## A table of transverse speed of sound, minimum optical phonon frequency and maximum zone-centre phonon frequency without LO shift for crystals of space group Imm2

The transverse speed of sound, minimum optical phonon frequency and maximum zone-centre phonon frequency without LO shift in this table came from PET-MAD-S 1.6 calculations run in UPET, one for each of the 13 crystals of space group Imm2.

| crystal | transverse speed of sound (km/s) | min. optical phonon at Γ (cm⁻¹) | max. phonon at Γ, no LO shift (cm⁻¹) |
|---|---|---|---|
| GaIn2Bi3 | 1.643 | 35 | 173.7 |
| GaIn2Sb3 | 2.046 | 48 | 202.9 |
| Ga2InSb3 | 2.145 | 50 | 212.9 |
| GaIn2As3 | 2.333 | 58 | 241.3 |
| In5As3P2 | 2.244 | 45 | 315.1 |
| HfNbW2Mo2 | 2.446 | 124 | 318.9 |
| NbMoN2 | 4.127 | 198 | 502.7 |
| Zr2NbCN2 | 4.400 | 146 | 589.7 |
| Si4GeC | 4.520 | 125 | 615.4 |
| Ti2NbCN2 | 4.864 | 165 | 622.9 |
| Al3B2As3P2 | 4.168 | 82 | 646.7 |
| ScAlGaN3 | 5.269 | 153 | 667.7 |
| CaSi6N8 | 5.668 | 74 | 1092.0 |

On the whole, transverse speed of sound and maximum zone-centre phonon frequency without LO shift moved together here. Where the transverse speed of sound was higher, the maximum zone-centre phonon frequency without LO shift was mostly higher. One exception was Si4GeC against Al3B2As3P2. Si4GeC had the higher transverse speed of sound (4.520 km/s against 4.168 km/s), yet its maximum zone-centre phonon frequency without LO shift was lower, 615.4 cm⁻¹ against 646.7 cm⁻¹. Swapping one element for the next one down its group, as in GaIn2As3 2.333 km/s, GaIn2Sb3 2.046 km/s, GaIn2Bi3 1.643 km/s, lowered the transverse speed of sound at each step.